**Transverse speed of sound, volume per atom and elastic constant C11 of crystals that contain arsenic: calculated values**

Please find below the transverse speed of sound, volume per atom and elastic constant C11 of 14 crystals that contain arsenic, which I calculated with PET-OMat-S+D3(BJ) in UPET. I should add that these calculations say nothing about whether every one of these crystals can be made. Some are known only on paper.

```
crystal	structure	transverse speed of sound (km/s)	volume per atom (Å³)	C11 (GPa)
AlAs	Pa-3	3.1	20.81	121.17
Al2SbAs	P3m1	2.8	25.87	105.87
Ga4InAs4P	I-4	2.7	23.34	105.50
TiCoAs	half-Heusler	3.6	14.16	288.72
Ga2SbAs	P3m1	2.4	25.88	101.03
GaInAs2	P3m1	2.3	25.78	101.47
Al4AsP3	P-4m2	4.0	20.85	152.67
Ga4InAsP4	I-4	3.1	21.69	122.14
AlIn3Sb3As	R3m	2.0	31.76	82.32
Rb4CdAsP	R3m	1.4	40.71	25.16
Al2GaSbAs2	P3m1	2.8	24.88	111.75
Ga5AsP4	I-4	3.3	20.68	132.28
In3As2P	P6_3mc	2.2	27.56	92.02
In2BAs2P	I-4m2	2.5	22.02	117.57
```

Of the crystals in the table, Rb4CdAsP has the largest volume per atom, at 40.71 Å³, and TiCoAs has the smallest volume per atom, at 14.16 Å³. The elastic constant C11 and the volume per atom tend to move in opposite directions: crystals with a higher elastic constant C11 mostly show a smaller volume per atom. For Al2SbAs and Ga4InAs4P the tendency is reversed. The elastic constant C11 is 105.87 GPa for Al2SbAs and 105.50 GPa for Ga4InAs4P, while the volume per atom is 25.87 Å³ and 23.34 Å³, so that the volume per atom of Al2SbAs is larger despite its higher elastic constant C11.